**Computed ionisation energy, electron affinity and minimum direct gap for films with (110) faces that contain oxygen**

The table lists ionisation energy, electron affinity and minimum direct gap for 7 films with (110) faces that contain oxygen. All values were calculated with HSE06 in VASP 6.6.1. All calculations start from structures relaxed with PBEsol.

```
crystal       crystal structure                     film  ionisation energy (eV)  electron affinity (eV)  minimum direct gap (eV)
SiGeO4(110)              I4_1md                    4.3 Å                    9.95                   4.935                     5.02
SiO2(110)                     –   11 Å, O at the surface                    9.38                   3.920                     5.49
LuVO4(110)             I4_1/amd                    9.9 Å                    8.77                   4.554                     4.21
YVO4(110)              I4_1/amd                    7.5 Å                    8.54                   4.297                     4.25
Si3SO5(110)                   –   11 Å, S at the surface                    7.89                   3.574                     4.35
Ta2O5(110)                 Cmmm                   11.1 Å                    7.59                   3.731                     4.38
Si3SeO5(110)                  –  11 Å, Se at the surface                    7.21                   3.494                     3.76
```

The ionisation energy and the electron affinity tend to go together. A higher ionisation energy usually comes with a larger electron affinity. An exception is SiO2(110). It has a higher ionisation energy than LuVO4(110) (9.38 eV and 8.77 eV), yet a smaller electron affinity (3.920 eV and 4.554 eV). The electron affinity is largest for SiGeO4(110) (4.935 eV) and smallest for Si3SeO5(110) (3.494 eV).